### Table of shear modulus, density and bulk modulus for crystals of space group P1

Listed here are the shear modulus, density and bulk modulus of 10 crystals of space group P1. All values were obtained from PET-MAD-S 1.6 calculations run in UPET.

| crystal | shear modulus (GPa) | density (g/cm³) | bulk modulus (GPa) |
|---|---|---|---|
| Si8GeSnC10 | 164.43 | 4.04 | 196.2 |
| Zn4SiGeSn2N8 | 87.40 | 6.11 | 165.9 |
| Ga6AsP4N | 54.03 | 4.63 | 86.9 |
| AlBSbAs | 50.39 | 4.68 | 74.8 |
| Al5SbAs2P2 | 39.94 | 3.37 | 66.8 |
| CdHg4Te4Se | 12.18 | 7.30 | 39.9 |
| Ba2SeS3 | 13.09 | 4.05 | 34.5 |
| GaInAu2S6 | 17.77 | 5.59 | 26.6 |
| SiGeSeS3 | 17.64 | 3.14 | 26.4 |
| CdAg2SnSe2S2 | 8.88 | 5.23 | 26.4 |

In terms of density, CdHg4Te4Se comes out on top with 7.30 g/cm³, and SiGeSeS3 at the bottom with 3.14 g/cm³. No consistent tendency linking shear modulus to density can be made out from these data. Although the shear modulus is nearly equal for GaInAu2S6 (17.77 GPa) and SiGeSeS3 (17.64 GPa), their density differs clearly: 5.59 g/cm³ against 3.14 g/cm³.